**Worked example: distance to the site's neighbours and change in volume per atom of point defects in crystals that contain silicon**

The table below lists the distance to the site's neighbours and change in volume per atom of 7 point defects in crystals that contain silicon, all calculated with MACE-MPA-0 in MACE.

```
crystal     crystal structure                      defect  mean distance to neighbours (Å)  change in volume (%)
SiO2                       P1                     6.25% N                           1.6387                 1.730
Ge2SiN4                   R3m  Al-doped, cell of 28 atoms                           2.0082                 0.737
Si13Ge3                   R3m   C-doped, cell of 32 atoms                           2.0705                -3.405
Si3Ge                      Cm                     16.7% P                           2.3962                -2.862
Co3Ni2Si10               C2/m                    3.33% Al                           2.4076                 0.373
Si5Ge                   P-3m1  As-doped, cell of 48 atoms                           2.4471                -0.212
FeCo2Si               Heusler  Ru-doped, cell of 32 atoms                           2.5083                 0.888
```

In this set, no crystal has a change in volume per atom above that of SiO2 with 6.25% N (1.730 %), and none has one below that of C-doped Si13Ge3 (-3.405 %). In this table, the distance to the site's neighbours and the change in volume per atom show no clear relation. A mean change in volume per atom of -1.435 % is found for the 4 crystals that contain germanium, and one of 0.997 % for the rest. Look at Si3Ge with 16.7% P (distance to the site's neighbours 2.3962 Å, change in volume per atom -2.862 %) and Co3Ni2Si10 with 3.33% Al (distance to the site's neighbours 2.4076 Å, change in volume per atom 0.373 %): close in the one, clearly apart in the other.